## Calculated minimum optical phonon frequency and elastic constant C33 for crystals that contain ruthenium

This table holds calculated values of minimum optical phonon frequency and elastic constant C33 for 6 crystals that contain ruthenium. The calculations used SevenNet-l3i5 and were run in SevenNet 0.13.0.

| crystal | structure | min. optical phonon at Γ (cm⁻¹) | C33 (GPa) |
|---|---|---|---|
| Cr2FeRuN | P4/mmm | -167 | 149 |
| Co2NiRu2 | R3m | 56 | 311 |
| Ru5Si4Ge | R-3m | 94 | 338 |
| CoNiRu | I4mm | 137 | 297 |
| Ba2RuPbO6 | P4/mmm | -98 | 185 |
| AgRu3Si2 | P6/mmm | -77 | 246 |

The minimum optical phonon frequency is highest for CoNiRu at 137 cm⁻¹ and lowest for Cr2FeRuN at -167 cm⁻¹. In most pairs of crystals, the one with the higher elastic constant C33 also has the higher minimum optical phonon frequency. Compare Co2NiRu2 and CoNiRu: the elastic constant C33 is 311 GPa for Co2NiRu2 and 297 GPa for CoNiRu, while the minimum optical phonon frequency is 56 cm⁻¹ and 137 cm⁻¹. Against the tendency, the minimum optical phonon frequency of Co2NiRu2 is lower. A negative value in the phonon table marks an imaginary frequency. The structure with that frequency is not stable in this form.